The mean nearest-neighbour distance and formation energy of crystals of space group C2/m from calculation

We start with 10 crystals of space group C2/m. Their mean nearest-neighbour distance and formation energy were calculated with PET-OMat-S in UPET 0.3.1, and the table shows the results.

```
crystal      mean nearest-neighbour distance (Å)  formation energy (eV/atom)
ScAlN2                                     2.102                     -1.5096
HfTiCN                                     2.170                     -1.3943
Mg3Zn2Cd3S8                                2.613                     -0.8296
Zr2TaMoC4                                  2.254                     -0.6549
Nb6C5                                      2.154                     -0.5879
Fe3Co2                                     2.449                     -0.0340
W4Mo                                       2.752                     -0.0055
Ge3Sn                                      2.553                      0.0553
In4Cu                                      2.968                      0.0779
Ge3Pb                                      2.574                      0.1807
```

At one end of the range is In4Cu, whose mean nearest-neighbour distance is largest in the table at 2.968 Å, and at the other end is ScAlN2, whose mean nearest-neighbour distance is smallest, at 2.102 Å. A larger mean nearest-neighbour distance and a higher formation energy tend to go together in these crystals, even if not every crystal fits the pattern. Not every pair follows this pattern. Compare Mg3Zn2Cd3S8 and Fe3Co2: Mg3Zn2Cd3S8 has the larger mean nearest-neighbour distance, 2.613 Å to 2.449 Å, and still its formation energy, -0.8296 eV/atom, is lower than the -0.0340 eV/atom of Fe3Co2. W4Mo and Ge3Pb likewise do not follow this pattern. With 2.752 Å, W4Mo has a larger mean nearest-neighbour distance than Ge3Pb, which has 2.574 Å, but the formation energy of W4Mo (-0.0055 eV/atom) is lower than that of Ge3Pb (0.1807 eV/atom). In mean nearest-neighbour distance, HfTiCN and Nb6C5 hardly differ (2.170 Å and 2.154 Å). In formation energy, on the other hand, they are clearly different (-1.3943 eV/atom and -0.5879 eV/atom).